Sheets that contain sulfur and their calculated density of states near the Fermi level and energy above the bulk

For 6 sheets that contain sulfur we calculated the density of states near the Fermi level and energy above the bulk with LDA in GPAW, and the table collects the results.

```
crystal          form  DOS within 0.2 eV of the Fermi level (states/eV per atom)  energy above the bulk (J/m²)
TaTeS        5 layers                                                       0.73                         0.283
VS2      single layer                                                       0.77                         0.345
Nb2CS2       3 layers                                                       0.26                         0.217
WS2      single layer                                                       0.42                         0.202
TaS2         4 layers                                                       0.47                         0.306
MoS2     single layer                                                       0.43                         0.210
```

As a rough pattern, crystals with a higher density of states near the Fermi level also tend to have a higher energy above the bulk, though not every pair follows it. TaTeS and TaS2 go against the trend. TaTeS has the higher density of states near the Fermi level of the two (0.73 states/eV per atom versus 0.47 states/eV per atom), but its energy above the bulk of 0.283 J/m² is lower than the 0.306 J/m² we get for TaS2. The energy above the bulk is highest for VS2 (0.345 J/m²) and lowest for WS2 (0.202 J/m²).